Here we have 10 films that contain nitrogen, and the table gives their band gap and electron affinity as we calculate them with LAK in VASP. We take the crystal structures as relaxed beforehand with r2SCAN, and compute everything here on top of them.

| crystal | crystal structure | film | band gap (eV) | electron affinity (eV) |
|---|---|---|---|---|
| Li2CN2(100) | I4/mmm | 5.5 Å | 3.58 | 1.5 |
| Al2PN(11-20) | R3m | 3.5 Å | 3.23 | 2.9 |
| CaCN2(11-20) | R-3m | 7.4 Å | 3.20 | 1.5 |
| NaNO2(100) | Imm2 | 8.9 Å | 2.70 | 3.1 |
| GaAlN2(11-20) | R3m | 9.4 Å | 2.57 | 3.3 |
| B4PN3(010) | Cm | 6.8 Å | 1.84 | 4.1 |
| AlN(110) | rock salt | 21.5 Å | 1.75 | 3.0 |
| Li4HN(001) | I4_1/a | 4.9 Å | 1.09 | 1.5 |
| YN(001) | rock salt | 9.7 Å | 0.86 | 2.5 |
| NbN(110) | I4_1md | 6.1 Å | 0.35 | 2.7 |

Sorting by electron affinity doesn't sort the crystals by band gap in any clear way.